On the volume per atom and density of crystals of space group I-4

We calculated the volume per atom and density of 12 crystals of space group I-4 with SevenNet-l3i5, running SevenNet, and the values are set out in the table below. The mean atomic mass was not a result of the calculations. It followed directly from the formula.

| crystal | volume per atom (Å³) | density (g/cm³) | mean atomic mass (u) |
|---|---|---|---|
| Fe2NiB | 9.503 | 7.92 | 45.3 |
| SiGeSn2O8 | 10.470 | 6.16 | 38.8 |
| LiScZrHfO6 | 12.652 | 5.48 | 41.8 |
| In2CuAgSe4 | 27.179 | 5.48 | 89.6 |
| AlInCu2Te4 | 29.550 | 5.47 | 97.4 |
| AlInCu2Se4 | 23.746 | 5.11 | 73.1 |
| Ga2CdSe4 | 27.179 | 4.96 | 81.1 |
| ZnAg2SnS4 | 23.685 | 4.63 | 66.0 |
| Mg2SiSnN4 | 12.527 | 4.17 | 31.4 |
| AlInCu2S4 | 20.141 | 4.09 | 49.6 |
| Mg4NbAlO8 | 13.006 | 3.15 | 24.7 |
| SiGeO4 | 16.048 | 2.84 | 27.5 |

As a tendency, the volume per atom increased along with the mean atomic mass across the table. This did not hold for Fe2NiB and Mg4NbAlO8. The mean atomic mass of Fe2NiB was higher (45.3 u against 24.7 u), while its volume per atom was smaller (9.503 Å³ against 13.006 Å³).

These calculations said nothing about whether all the crystals could actually be made, and several existed only on paper.